Results for defect formation energy and maximum shift of a host atom of point defects in crystals that contain oxygen

The table below lists the defect formation energy and maximum shift of a host atom of 12 point defects in crystals that contain oxygen. All values were calculated with MACE-MPA-0 using MACE 0.3.16.

\begin{tabular}{lrrrr}
\hline
crystal & crystal structure & defect & defect formation energy (eV) & max. shift of a host atom (Å) \\
\hline
La4Ti5Te3O24 & P1 & O vacancy (site 22 of 24), cell of 35 atoms & 2.26 & 1.361 \\
HfTiO4 & P2\_1 & Ti vacancy, cell of 23 atoms & 13.61 & 0.395 \\
TiO2 & P6\_222 & O interstitial, cell of 28 atoms & 0.89 & 0.376 \\
GeSnO4 & Pnc2 & O vacancy (next to 1 Ge and 2 Sn), cell of 23 atoms & 3.88 & 0.323 \\
ZrHf3O8 & Pmm2 & Cu interstitial, cell of 25 atoms & 4.43 & 0.259 \\
SiGe2SnO8 & P2 & Ge vacancy (site 2 of 2), cell of 23 atoms & 10.27 & 0.237 \\
CaPtO3 & Cmcm & Ca-on-Pt antisite, cell of 30 atoms & -3.39 & 0.198 \\
Ba5SrO6 & C2/m & O vacancy (next to 4 Ba and 2 Sr), cell of 23 atoms & 5.26 & 0.157 \\
SrAu2O4 & I4\_1/a & Sr vacancy, cell of 27 atoms & 8.46 & 0.134 \\
Al2Ga2GeO8 & Cm & Ga vacancy (4-fold site), cell of 25 atoms & 9.17 & 0.132 \\
Ba2SrTi3O9 & Pmm2 & O vacancy (site 5 of 6), cell of 29 atoms & 5.20 & 0.118 \\
Zr3HfO8 & P-4m2 & Hf-on-Zr antisite (site 1 of 2), cell of 48 atoms & -0.61 & 0.033 \\
\hline
\end{tabular}

For these crystals, knowledge of the defect formation energy gives no clear indication of the maximum shift of a host atom. The values of the defect formation energy extend from −3.39 eV, obtained for the Ca-on-Pt antisite in CaPtO3, up to 13.61 eV, obtained for the Ti vacancy in HfTiO4.